Crystals that contain aluminium compared by band gaps

For 8 crystals that contain aluminium we computed the band gaps at the G0W0@PBE level in VASP 6.6.1. The results are given in the following table. The geometries come from an earlier relaxation with PBE. The mean atomic mass is not a calculated result. It follows directly from the formula.

| crystal | band gap (eV) | mean atomic mass (u) |
|---|---|---|
| AlIn2SbP2 (I-4m2) | 0.77 | 73.4 |
| Ga3AlAs4 (Amm2) | 1.12 | 67.0 |
| NbAlPb2O6 (P4/mmm) | 2.22 | 63.0 |
| GaAl3As4 (P-43m) | 1.68 | 56.3 |
| Al5GaAs6 (Pmm2) | 1.97 | 54.5 |
| YScAlInO6 (R3) | 5.31 | 37.2 |
| NbAlO4 (Cmmm) | 2.91 | 30.6 |
| Al2SiGeO7 (Cm) | 6.22 | 24.2 |

Of all the crystals listed, Al2SiGeO7 has the largest band gap at 6.22 eV, while AlIn2SbP2 has the smallest at 0.77 eV. There is a tendency for a larger band gap to come with a lower mean atomic mass, with some exceptions. One exception is NbAlPb2O6 compared with GaAl3As4: NbAlPb2O6 has the larger band gap of the two (2.22 eV against 1.68 eV), yet its mean atomic mass is higher (63.0 u against 56.3 u). If we take only the 4 crystals that contain oxygen, the mean band gap is 4.17 eV. For the rest it is 1.39 eV.